Point defects in crystals that contain nitrogen: distance to the site's neighbours, density of states near the Fermi level and change in volume per atom

For 11 point defects in crystals that contain nitrogen we computed the distance to the site's neighbours, density of states near the Fermi level and change in volume per atom at the PBEsol level in Quantum ESPRESSO. The results are given in the following table.

| crystal | crystal structure | defect | mean distance to neighbours (Å) | DOS within 0.4 eV of the Fermi level (states/eV per atom) | change in volume (%) |
|---|---|---|---|---|---|
| Ba3LiN | P6_3/mmc | Al-doped, cell of 30 atoms | 4.02 | 0.8 | -3.17 |
| Ti8Al4CN3 | P-3m1 | 25% Ga | 2.88 | 0.4 | -0.41 |
| Zr4Hf3C2N5 | I4mm | 20% O | 2.30 | 0.3 | -0.03 |
| Zr3Hf2TiN6 | P3m1 | 5.56% O | 2.32 | 0.3 | 0.06 |
| Hf5NbC2N4 | P-3m1 | 20% Zr | 2.30 | 0.3 | 0.63 |
| La2TiMoN4 | P-6m2 | C-doped, cell of 32 atoms | 2.32 | 0.2 | 0.64 |
| Hf4AlN3 | P6_3/mmc | 16.7% C | 2.24 | 0.2 | 1.10 |
| Zr2HfN3 | P-3m1 | 16.7% C | 2.28 | 0.3 | 1.47 |
| Nb2PN | P6_3/mmc | 25% Se | 2.74 | 0.5 | 2.33 |
| WMoN2 | P6_3/mmc | Sb-doped, cell of 32 atoms | 2.31 | 0.4 | 2.33 |
| TaWMoN3 | P3m1 | Bi-doped, cell of 24 atoms | 2.46 | 0.5 | 4.24 |

The largest distance to the site's neighbours in the table belongs to Al-doped Ba3LiN (4.02 Å), and the smallest to Hf4AlN3 with 16.7% C (2.24 Å). As a rule of thumb for this table, the larger the distance to the site's neighbours, the higher the density of states near the Fermi level, although the trend is not strict. One exception is C-doped La2TiMoN4 compared with Zr4Hf3C2N5 with 20% O: C-doped La2TiMoN4 has the larger distance to the site's neighbours of the two (2.32 Å against 2.30 Å), yet its density of states near the Fermi level is lower (0.2 states/eV per atom against 0.3 states/eV per atom). The 5 crystals that contain hafnium have a mean distance to the site's neighbours of 2.29 Å, compared with 2.79 Å for the others.